For 9 point defects in crystals that contain thallium, the change in volume per atom and distance to the site's neighbours were obtained from PET-OMat-S calculations in UPET 0.3.1 and are collected in the following table.

```
crystal	crystal structure	defect	change in volume (%)	mean distance to neighbours (Å)
ZnGaTlO4	R3m	Au-doped, cell of 28 atoms	2.654	2.1843
AlTlS2	P6_3/mmc	Mn-doped, cell of 32 atoms	-0.129	2.4363
InTlCu2Se4	I-4	Pt-doped, cell of 32 atoms	1.208	2.4698
VTl3Se4	I-43m	Te-doped, cell of 32 atoms	1.087	2.5444
InTlP2	Cm	25% Ge, −2% biaxial strain in the (11-20) plane	0.951	2.6563
YTlS2	R-3m	25% Sn	-0.183	2.7556
MgTlH3	cubic perovskite	Zn-doped, cell of 40 atoms	-1.257	2.8885
TlCl	rock salt	Te-doped, cell of 32 atoms	0.826	3.3008
InTl	R-3m	Zn-doped, cell of 32 atoms	-1.026	3.3469
```

Of all entries, Zn-doped InTl shows the largest distance to the site's neighbours (3.3469 Å) and Au-doped ZnGaTlO4 the smallest (2.1843 Å). In most cases, the distance to the site's neighbours is smaller where the change in volume per atom is larger. An exception is found for Te-doped VTl3Se4 and Mn-doped AlTlS2. The change in volume per atom of Te-doped VTl3Se4 is larger (1.087 % against -0.129 %), yet its distance to the site's neighbours is larger (2.5444 Å against 2.4363 Å). A further exception is found for Te-doped TlCl and YTlS2 with 25% Sn. Although the change in volume per atom of Te-doped TlCl is larger (0.826 % against -0.183 %), its distance to the site's neighbours is larger (3.3008 Å against 2.7556 Å).